I ran PBEsol+D3(BJ) calculations in VASP for 13 crystals of three elements, and the table collects the resulting minimum direct gaps. All structures were first relaxed with r2SCAN+D3(BJ), and the calculations start from those. No calculation lies behind the mean atomic mass. The formula fixes it.

| crystal | minimum direct gap (eV) | mean atomic mass (u) |
|---|---|---|
| H16C11O2 (P-1) | 2.8 | 6 |
| H3C4S (P2_1/c) | 2.6 | 10 |
| ZnH6C2 (P2_1/c) | 4.4 | 11 |
| Te2H16C11 (P-1) | 0.7 | 14 |
| H2C7S6 (P-1) | 1.0 | 19 |
| Ge2CO2 (I-4m2) | 1.5 | 38 |
| Al3Ga5Se8 (P3m1) | 1.2 | 66 |
| Sn2SeS3 (C2/m) | 1.1 | 69 |
| Ga5InTe6 (Cm) | 0.9 | 102 |
| In2TeSe (Pmn2_1) | 0.2 | 109 |
| GaIn3Te4 (Pm) | 0.2 | 116 |
| Bi2Sb4Te9 (Cm) | 0.2 | 137 |
| Bi3SbTe6 (Pm) | 0.3 | 151 |

Splitting the table in two, I get a mean minimum direct gap of 0.4 eV for the 6 crystals that contain tellurium and of 2.1 eV for the rest. Crystals with a higher mean atomic mass mostly turn out to have a smaller minimum direct gap. The rule does not hold for Al3Ga5Se8 compared with Te2H16C11. Its mean atomic mass is higher (66 u versus 14 u), but its minimum direct gap is larger (1.2 eV versus 0.7 eV). Likewise, Bi3SbTe6 has a higher mean atomic mass than In2TeSe (151 u and 109 u), while the minimum direct gap of Bi3SbTe6, 0.3 eV, is larger than the 0.2 eV of In2TeSe.